### Crystals of two elements compared by density and product of resistivity and mean free path

Using r2SCAN as implemented in the unnamed plane-wave code, we obtain the density and product of resistivity and mean free path of 9 crystals of two elements, shown in the table.

| crystal | density (g/cm³) | resistivity × mean free path (×10⁻¹⁶ Ω m²) |
|---|---|---|
| CuPt3 (P4/mmm) | 18.735 | 5.16 |
| ZnAu3 (Cmmm) | 16.203 | 9.89 |
| Ir2P (antifluorite) | 16.158 | 9.21 |
| TaPd2 (I4/mmm) | 13.809 | 14.86 |
| Nb3Cu2 (I4/mmm) | 8.615 | 10.42 |
| Al4Pt (I4/mmm) | 6.538 | 9.91 |
| Na2Au (I4/mcm) | 5.406 | 15.63 |
| Y3N2 (R-3m) | 5.285 | 22.46 |
| Na2F (CdI2 type) | 1.862 | 28.44 |

The product of resistivity and mean free path ranges from 5.16 ×10⁻¹⁶ Ω m² for CuPt3 to 28.44 ×10⁻¹⁶ Ω m² for Na2F. Crystals with a higher density tend to have a smaller product of resistivity and mean free path, although the trend is not strict. Compared with Al4Pt, TaPd2 has a higher density (13.809 g/cm³ against 6.538 g/cm³) but a larger product of resistivity and mean free path (14.86 ×10⁻¹⁶ Ω m² against 9.91 ×10⁻¹⁶ Ω m²), contrary to the trend.